**Volume per atom, density and formation energy for crystals of space group P3m1 that contain chlorine**

This table collects 18 crystals of space group P3m1 that contain chlorine together with their volume per atom, density and formation energy. The values come from calculations with PET-OMat-S, run in UPET 0.3.1. You do not need a calculation for the mean atomic mass: it comes straight from the formula.

```
crystal	volume per atom (Å³)	density (g/cm³)	formation energy (eV/atom)	mean atomic mass (u)
CuAu2Br2Cl	21.744	8.308	-0.0297	108.79
ZnHgBiCl	34.082	6.217	-0.2579	127.60
Co2NCl	12.884	5.391	-0.0154	41.83
Ni2NCl	13.375	5.179	0.0365	41.71
Cu2NCl	14.850	4.936	0.2035	44.14
LiAuCl2	23.671	4.819	-0.9842	68.70
Cd2SbCl	34.932	4.540	-0.3942	95.51
Cd2AsCl	31.235	4.455	-0.4601	83.80
Cd2PCl	29.481	4.101	-0.4517	72.81
Li2CuBr2Cl	19.490	3.872	-1.2275	45.45
Na2CuBr2Cl	23.262	3.626	-1.2292	50.80
MgCdAsCl	29.289	3.502	-0.6593	61.77
Sr2SbCl	40.623	3.397	-1.5999	83.11
Cs3BiSbCl9	36.701	3.389	-1.6473	74.89
K2CuBr2Cl	28.714	3.248	-1.3007	56.17
LiAgCl2	24.297	3.173	-1.2800	46.43
Mg2SbCl	27.947	3.057	-0.8555	51.45
LiCuCl2	20.188	2.907	-1.2531	35.35
```

- Crystals with a larger volume per atom mostly have a higher mean atomic mass as well.
- Here is one case that does not fit: the volume per atom is 29.289 Å³ for MgCdAsCl and 21.744 Å³ for CuAu2Br2Cl, while the mean atomic mass is 61.77 u for MgCdAsCl and 108.79 u for CuAu2Br2Cl, so MgCdAsCl has the lower mean atomic mass of the two.
- Look at the series LiCuCl2 20.188 Å³, LiAgCl2 24.297 Å³, LiAuCl2 23.671 Å³. Only one element is swapped, each time for the next one down its group, yet the volume per atom does not move in one direction throughout.
- Of all the crystals in the table, Sr2SbCl has the largest volume per atom, 40.623 Å³, and Co2NCl has the smallest, 12.884 Å³.